Computed formation energy, minimum direct gap, density and effective electron mass for a set of crystals of four elements

We collect here the formation energy, minimum direct gap, density and effective electron mass of 10 crystals of four elements. Each value was computed with AM05 using SIESTA.

| crystal | structure | formation energy (eV/atom) | minimum direct gap (eV) | density (g/cm³) | electron mass (mₑ) |
|---|---|---|---|---|---|
| BaSr2Zr3O9 | P4/mmm | -3.46 | 3.442 | 5.6 | 0.477 |
| La2ScAlO6 | P-6m2 | -3.39 | 3.414 | 5.2 | 1.019 |
| Mg4Al6SO12 | I-43m | -2.77 | 4.129 | 2.5 | 0.390 |
| LaMg2NbO6 | C2/m | -2.77 | 3.063 | 4.6 | 0.678 |
| ScInCdO4 | R3m | -2.11 | 1.303 | 5.8 | 0.234 |
| TiSnPb2O6 | Fm-3m | -1.83 | 2.488 | 8.6 | 0.295 |
| CaSn2PbO6 | P4/mmm | -1.75 | 0.974 | 7.1 | 0.201 |
| Hf3SiGe2N8 | Pm | -1.01 | 1.984 | 6.9 | 0.428 |
| Mg3ZnTe3Se | R3m | -0.75 | 1.945 | 4.1 | 0.156 |
| AlCd2AuTe4 | I-42m | -0.21 | 0.494 | 6.2 | 0.053 |

The data show a tendency for the effective electron mass and the formation energy to move in opposite directions. A crystal with a larger effective electron mass mostly has a lower formation energy. Hf3SiGe2N8 runs against this tendency when compared with ScInCdO4. Its effective electron mass is larger, with 0.428 mₑ as opposed to 0.234 mₑ. Its formation energy, however, is higher, with -1.01 eV/atom as opposed to -2.11 eV/atom. The mean effective electron mass is 0.471 mₑ over the 7 crystals that contain oxygen. Over all other crystals it is 0.212 mₑ.